For 15 crystals of space group Cm, I calculated maximum zone-centre phonon frequency without LO shift, formation energy and mean nearest-neighbour distance with PET-OMat-S in UPET, and the table collects them.

| crystal | max. phonon at Γ, no LO shift (cm⁻¹) | formation energy (eV/atom) | mean nearest-neighbour distance (Å) |
|---|---|---|---|
| AlGa3InN5 | 621 | −0.15 | 2.068 |
| TaNb2P3 | 406 | −0.96 | 2.542 |
| YSc3AlN5 | 649 | −1.67 | 2.179 |
| Si3Sn2Pb3 | 378 | 0.34 | 2.618 |
| AlIn4Sb2As3 | 316 | −0.20 | 2.648 |
| In4Cu5Sn | 194 | 0.07 | 2.656 |
| Ge5SnTe4Se2 | 176 | −0.17 | 2.759 |
| Si2GePb5 | 266 | 0.38 | 2.764 |
| In4Te2SeS | 275 | −0.37 | 2.843 |
| GaIn3P4 | 338 | −0.26 | 2.481 |
| YScInN3 | 585 | −1.13 | 2.301 |
| PbBi3 | 105 | 0.09 | 3.119 |
| GePb3C2 | 452 | 1.13 | 2.410 |
| AlB3Bi2As2 | 596 | 0.46 | 2.222 |
| Al3GaIn4N8 | 720 | −0.51 | 1.986 |

Of all entries, Al3GaIn4N8 shows the highest maximum zone-centre phonon frequency without LO shift, 720 cm⁻¹, and PbBi3 the lowest, 105 cm⁻¹. Mostly, the crystals with a higher maximum zone-centre phonon frequency without LO shift show a smaller mean nearest-neighbour distance. An exception shows up with In4Te2SeS, whose maximum zone-centre phonon frequency without LO shift of 275 cm⁻¹ is higher than that of In4Cu5Sn (194 cm⁻¹). Its mean nearest-neighbour distance, 2.843 Å, is nonetheless larger than the 2.656 Å of In4Cu5Sn. Averaged over the 4 crystals that contain nitrogen, the maximum zone-centre phonon frequency without LO shift is 644 cm⁻¹, compared with 318 cm⁻¹ for the rest.